We calculated the density and mean nearest-neighbour distance of 12 crystals that contain molybdenum. The calculations used MACE-MPA-0 and were run in MACE.

| crystal | density (g/cm³) | mean nearest-neighbour distance (Å) |
|---|---|---|
| PtIrWMo (Pmm2) | 18.338 | 2.74 |
| Li3AlMo2As2O14 (P-1) | 3.935 | 1.81 |
| NbMo3 (P2/m) | 9.712 | 2.75 |
| TiW2MoSi8 (P-1) | 7.546 | 2.60 |
| Co2RuMo (P4/mmm) | 10.415 | 2.60 |
| NbMo3 (P4/mmm) | 9.691 | 2.77 |
| Cd2MoC2 (Imm2) | 6.135 | 2.18 |
| Mo5Si3 (I4/mcm) | 8.208 | 2.51 |
| ZrMoN (P3m1) | 8.038 | 2.16 |
| NbRu4MoC6 (P-6m2) | 9.151 | 2.16 |
| WMo6 (R-3) | 11.464 | 2.73 |
| MoB (I4_1/amd) | 8.525 | 2.09 |

The density is highest for PtIrWMo (18.338 g/cm³) and lowest for Li3AlMo2As2O14 (3.935 g/cm³). As a tendency, the density is higher in crystals whose mean nearest-neighbour distance is larger.

Compare TiW2MoSi8 with NbRu4MoC6. The mean nearest-neighbour distance is 2.60 Å for TiW2MoSi8 and 2.16 Å for NbRu4MoC6. The density is 7.546 g/cm³ for TiW2MoSi8 and 9.151 g/cm³ for NbRu4MoC6, so it is lower for the crystal with the larger mean nearest-neighbour distance. NbMo3 (P4/mmm) and WMo6 also break the trend. NbMo3 (P4/mmm) has the larger mean nearest-neighbour distance (2.77 Å against 2.73 Å), but its density is lower (9.691 g/cm³ against 11.464 g/cm³).